### Computed densities of states near the Fermi level for a set of crystals that contain molybdenum

The following table contains calculated values of densities of states near the Fermi level for 12 crystals that contain molybdenum. The calculations were carried out in CP2K with LDA. The structures were not relaxed in these calculations. They had already been relaxed with r2SCAN. The column of mean atomic mass was not produced by the calculations. It is simply worked out from the formula.

| crystal | DOS within 0.2 eV of the Fermi level (states/eV per atom) | mean atomic mass (u) |
|---|---|---|
| MoAsP (Cmc2_1) | 0.18 | 67.3 |
| NaMoO2 (R-3m) | 0.27 | 37.7 |
| MoAs2 (C2/m) | 0.37 | 81.9 |
| ZrMoCN (R3m) | 0.38 | 53.3 |
| GaMo3 (Pm-3n) | 0.45 | 89.4 |
| Zr2TiMoN4 (I-4m2) | 0.56 | 47.8 |
| Mo2SiC (Pmn2_1) | 0.59 | 58.0 |
| Ti3MoSi3Ge (Pmm2) | 0.59 | 49.6 |
| Ti3MoN2 (Imm2) | 0.72 | 44.6 |
| TiMoSiC (R3m) | 0.77 | 46.0 |
| CrMoSi2 (P2_1) | 0.89 | 51.0 |
| Ni4Mo (I4/m) | 1.03 | 66.1 |

The lowest density of states near the Fermi level in this set, 0.18 states/eV per atom, belongs to MoAsP, and the highest density of states near the Fermi level, 1.03 states/eV per atom, belongs to Ni4Mo. No clear relation between density of states near the Fermi level and mean atomic mass can be seen in this table.